## Computed density of states near the Fermi level and mean nearest-neighbour distance for films with (100) faces

The table that follows reports the density of states near the Fermi level and mean nearest-neighbour distance of 11 films with (100) faces, each calculated with PBE in Quantum ESPRESSO 7.5.

| crystal | crystal structure | film | DOS within 0.2 eV of the Fermi level (states/eV per atom) | mean nearest-neighbour distance (Å) |
|---|---|---|---|---|
| PdSi(100) | Pnma | 5.6 Å | 0.48 | 2.4194 |
| MnCoB2(100) | Pmn2_1 | 6.0 Å | 0.50 | 1.9256 |
| LaCu2Ge2(100) | I4/mmm | 8.5 Å | 0.52 | 2.5831 |
| Nb3B2(100) | P4/mbm | 9.3 Å | 0.55 | 2.1658 |
| ZrHfNbN3(100) | P2_1/m | 5.6 Å | 0.56 | 2.0294 |
| TiNbB2(100) | Pmn2_1 | 6.2 Å | 0.59 | 2.0279 |
| TaPtWSi2Ge(100) | – | 8 Å, Pt at the surface | 0.67 | 2.6383 |
| Nb2GeSe(100) | Imm2 | 6.9 Å | 0.88 | 2.5722 |
| PtMo(100) | – | 11 Å, Mo at the surface | 0.95 | 2.6977 |
| CoMo2S4(100) | C2/m | 5.6 Å | 0.98 | 2.2136 |
| TaVN2(100) | Imm2 | 4.3 Å | 1.12 | 2.0270 |

Among these crystals, PtMo(100) has the largest mean nearest-neighbour distance at 2.6977 Å, while MnCoB2(100) has the smallest at 1.9256 Å. Across these crystals, knowing the density of states near the Fermi level says little about the mean nearest-neighbour distance.